# Films with (110) faces: ionisation energy, electron affinity and minimum direct gap

The table below lists the ionisation energy, electron affinity and minimum direct gap of 13 films with (110) faces, all calculated with PW91 in GPAW. Before these calculations were made, the structures were relaxed with PBE, a different method.

| crystal | crystal structure | film | ionisation energy (eV) | electron affinity (eV) | minimum direct gap (eV) |
|---|---|---|---|---|---|
| InBi(110) | – | 10 Å, Bi at the surface | 4.232 | 4.039 | 0.19 |
| ZnSiP2(110) | I-42d | 5.7 Å | 5.531 | 5.182 | 0.35 |
| InSb(110) | zinc blende | 14.1 Å | 4.404 | 3.966 | 0.44 |
| SiGe(110) | zinc blende | 9.9 Å, H-capped | 4.489 | 3.275 | 1.21 |
| Ga2AsP(110) | Pmc2_1 | 10.3 Å | 5.136 | 3.880 | 1.26 |
| CdS(110) | zinc blende | 16.8 Å | 6.094 | 4.735 | 1.36 |
| AlAs(110) | zinc blende | 12.2 Å | 5.374 | 4.325 | 1.63 |
| Zn3SO2(110) | Cmc2_1 | 10.4 Å | 6.476 | 4.798 | 1.70 |
| GaN(110) | zinc blende | 6.4 Å | 5.859 | 4.291 | 1.76 |
| AgGaS2(110) | I-42d | 6.1 Å | 6.049 | 4.132 | 1.98 |
| Li2O(110) | antifluorite | 14.7 Å | 4.883 | 1.455 | 3.43 |
| ScPO4(110) | I4_1/amd | 4.7 Å | 7.893 | 3.865 | 4.08 |
| LiBO2(110) | I-42d | 6.0 Å | 6.480 | 1.171 | 5.61 |

Of all the crystals in the table, LiBO2(110) has the largest minimum direct gap, 5.61 eV, and InBi(110) the smallest, 0.19 eV. A larger minimum direct gap mostly goes together with a higher ionisation energy in this table, although some crystals depart from this. Li2O(110) is an exception: its minimum direct gap is larger than that of CdS(110) (3.43 eV against 1.36 eV), yet its ionisation energy is lower, 4.883 eV against 6.094 eV. Taking the 4 crystals that contain oxygen on their own, we find a mean minimum direct gap of 3.71 eV. For the remaining crystals the mean is 1.13 eV.